# Calculated minimum direct gap and electron affinity of films that contain indium

The table lists the minimum direct gap and electron affinity of 8 films that contain indium. All values were calculated with PBEsol in SIESTA 5.4.2. The crystal structures were relaxed beforehand with r2SCAN.

```
crystal           crystal structure    film  minimum direct gap (eV)  electron affinity (eV)
InN(10-10)                 wurtzite  12.3 Å                     0.30                    4.75
In5P3N2(11-20)                  R3m   5.8 Å                     0.60                    4.41
InAlN2(11-20)                   R3m   5.0 Å                     0.60                    4.31
InAgSe2(110)                  I-42d   6.6 Å                     1.52                    4.13
Al2In2P3N(11-20)               P3m1   7.7 Å                     1.20                    4.13
GaInP2(11-20)                   R3m   8.0 Å                     1.70                    3.87
AlGaInAs3(11-20)               P3m1   4.2 Å                     1.86                    3.53
ScInN2(11-20)                  P3m1   5.3 Å                     1.15                    3.26
```

InN(10-10) has the largest electron affinity in the table, 4.75 eV. The smallest electron affinity belongs to ScInN2(11-20), with 3.26 eV. As a rule, the electron affinity is smaller in the crystals whose minimum direct gap is larger. The rule is not strict. The trend fails for InAgSe2(110) and ScInN2(11-20). Their minimum direct gap values are 1.52 eV and 1.15 eV. Their electron affinity values are 4.13 eV and 3.26 eV. The electron affinity of InAgSe2(110) is larger, although its minimum direct gap is larger.